## Overview of the calculated net spin moment per atom, work function, density of states near the Fermi level and mean nearest-neighbour distance of films that contain gold

The table lists the calculated net spin moment per atom, work function, density of states near the Fermi level and mean nearest-neighbour distance of 6 films that contain gold. All values were obtained with PBE in the unnamed plane-wave code.

| crystal | crystal structure | film | net moment per atom (μB) | work function (eV) | DOS within 0.2 eV of the Fermi level (states/eV per atom) | mean nearest-neighbour distance (Å) |
|---|---|---|---|---|---|---|
| NiAu(10-10) | R-3m | 4.9 Å | 0.4 | 5.2 | 1.39 | 2.496 |
| CoAu(110) | P4/mmm | 9.8 Å | 0.9 | 4.8 | 1.35 | 2.632 |
| CuAuPtRu(110) | Pmm2 | 9.0 Å | 0.1 | 5.2 | 1.14 | 2.591 |
| Ni2AgAu(010) | C2/m | 4.2 Å | 0.3 | 4.7 | 1.04 | 2.527 |
| Ni2Cu3Au(001) | – | 13 Å, Ni at the surface | 0.2 | 5.0 | 1.00 | 2.555 |
| TiZn2Ni2Au(110) | P4mm | 8.4 Å | 0.0 | 4.5 | 0.68 | 2.507 |

Where the density of states near the Fermi level is higher, the net spin moment per atom is mostly larger too. This trend is not followed by NiAu(10-10) and CoAu(110). For NiAu(10-10), the density of states near the Fermi level is 1.39 states/eV per atom and the net spin moment per atom is 0.4 μB, while for CoAu(110) they are 1.35 states/eV per atom and 0.9 μB. Thus the density of states near the Fermi level of NiAu(10-10) is higher, but its net spin moment per atom is smaller. The net spin moment per atom ranges from 0.0 μB for TiZn2Ni2Au(110) to 0.9 μB for CoAu(110).